**Calculated volume per atom, density of states near the Fermi level and density in crystals that contain gold**

Each row holds one of 12 crystals that contain gold. The columns give volume per atom, density of states near the Fermi level and density. The values come from calculations with PBE in VASP.

\begin{tabular}{lrrr}
\hline
crystal & volume per atom (Å³) & DOS within 0.2 eV of the Fermi level (states/eV per atom) & density (g/cm³) \\
\hline
CuAuPd3Sn (P3m1) & 16.19 & 0.405 & 11.940 \\
Li2Au (R3m) & 17.31 & 0.350 & 6.740 \\
InCuAu (Cmcm) & 17.61 & 0.278 & 11.796 \\
Mg2Zn2AgAu (P-6m2) & 17.68 & 0.283 & 7.579 \\
Zn2Ga2Au (Ccc2) & 18.24 & 0.309 & 8.506 \\
Zr4CoAu (I422) & 19.82 & 1.285 & 8.669 \\
YAuAs2 (P4/nmm) & 20.58 & 0.323 & 8.790 \\
Zr3Au (Pm-3n) & 21.05 & 1.092 & 9.280 \\
NaAu5 (P6/mmm) & 21.09 & 0.209 & 13.225 \\
InCuAuSn (P3m1) & 21.23 & 0.366 & 9.659 \\
CuAu2Sb2 (I4/mmm) & 22.37 & 0.506 & 10.407 \\
AuB3Sb3 (Pm) & 22.50 & 0.374 & 6.269 \\
\hline
\end{tabular}

Across this table, knowing the volume per atom of a crystal says little about its density of states near the Fermi level. At 22.50 Å³, AuB3Sb3 has the largest volume per atom in the table. At the other end stands CuAuPd3Sn, with 16.19 Å³.